We calculate the lattice parameter a, band gap and density of 18 crystals of space group F-43m that contain oxygen with PBEsol, using VASP 6.6.1, and collect the results in the table below. Unlike the other columns, the mean atomic mass comes from the chemical formula, not from a calculation.

| crystal | a (Å) | band gap (eV) | density (g/cm³) | mean atomic mass (u) |
|---|---|---|---|---|
| Li6PClO5 | 8.2142 | 5.45 | 2.254 | 14.47 |
| ZnAl5O8 | 8.1409 | 0.00 | 4.041 | 23.45 |
| Be4TeO7 | 7.6047 | 1.41 | 4.163 | 22.97 |
| MgTi4FeO8 | 8.4091 | 0.00 | 4.464 | 28.54 |
| MgTi4CoO8 | 8.3947 | 0.00 | 4.521 | 28.76 |
| Ti4FeCoO8 | 8.3846 | 0.00 | 4.893 | 31.02 |
| CaLiHfNbO6 | 7.9923 | 2.51 | 5.392 | 41.44 |
| CaLiNbPbO6 | 8.1212 | 2.05 | 5.495 | 44.31 |
| CaTaVO6 | 7.6308 | 0.61 | 5.500 | 40.88 |
| NaCaHfNbO6 | 8.0096 | 2.50 | 5.564 | 43.05 |
| MnFe4CoO8 | 8.0776 | 0.00 | 5.863 | 33.23 |
| SrCaTaAlO6 | 7.7243 | 3.56 | 6.221 | 43.16 |
| BaSrFeCuO6 | 7.7503 | 0.00 | 6.282 | 44.03 |
| BaCaZrHfO6 | 8.2495 | 3.39 | 6.426 | 54.31 |
| SrZrTiPbO6 | 8.0408 | 2.49 | 6.770 | 52.99 |
| KLaFeBiO6 | 8.0821 | 0.00 | 6.779 | 53.88 |
| Ag4WMoO8 | 9.2386 | 1.63 | 7.069 | 59.95 |
| SiPb6O8 | 10.5740 | 2.10 | 7.861 | 93.29 |

The mean atomic mass goes up and down with no clear dependence on the lattice parameter a. The mean lattice parameter a is 8.9120 Å for the 3 crystals that contain lead and 8.1269 Å for the rest. SiPb6O8 has the largest lattice parameter a in the table, 10.5740 Å, and Be4TeO7 has the smallest, 7.6047 Å. The lattice parameter a is 8.2142 Å for Li6PClO5 and 8.2495 Å for BaCaZrHfO6, almost equal. The mean atomic mass, however, is 14.47 u for Li6PClO5 and 54.31 u for BaCaZrHfO6. As a rule, PBEsol gives band gaps below the measured ones.